Here are 12 crystals of space group Pm that contain boron, each with its mean nearest-neighbour distance and lattice parameter b as calculated with SevenNet-0 in SevenNet 0.13.0.

| crystal | mean nearest-neighbour distance (Å) | b (Å) |
|---|---|---|
| GaIn2BN4 | 1.84 | 3.2469 |
| InBSbAs | 2.36 | 3.5364 |
| YAl2BN4 | 1.71 | 3.3837 |
| Fe3CoB4 | 1.95 | 3.0044 |
| GaIn2BAs4 | 2.34 | 3.8817 |
| ScAlB2N4 | 1.65 | 2.8753 |
| ScGa2BN4 | 1.78 | 3.1417 |
| Fe2CoNiB4 | 1.94 | 3.0185 |
| Sc2GaBN4 | 1.80 | 3.0694 |
| AlBSbAs | 2.26 | 3.7318 |
| GaIn2BP4 | 2.23 | 3.8066 |
| Al5B3N8 | 1.70 | 2.9286 |

There is a clear tendency here. Where the lattice parameter b is larger, the mean nearest-neighbour distance is usually larger too. YAl2BN4 and Fe3CoB4 go against this. YAl2BN4 has the larger lattice parameter b (3.3837 Å against 3.0044 Å), yet its mean nearest-neighbour distance is smaller (1.71 Å against 1.95 Å). InBSbAs has the largest mean nearest-neighbour distance in the table, at 2.36 Å. ScAlB2N4 has the smallest mean nearest-neighbour distance, at 1.65 Å. Going down the group, the mean nearest-neighbour distance rises at each step: GaIn2BN4 1.84 Å, GaIn2BP4 2.23 Å, GaIn2BAs4 2.34 Å.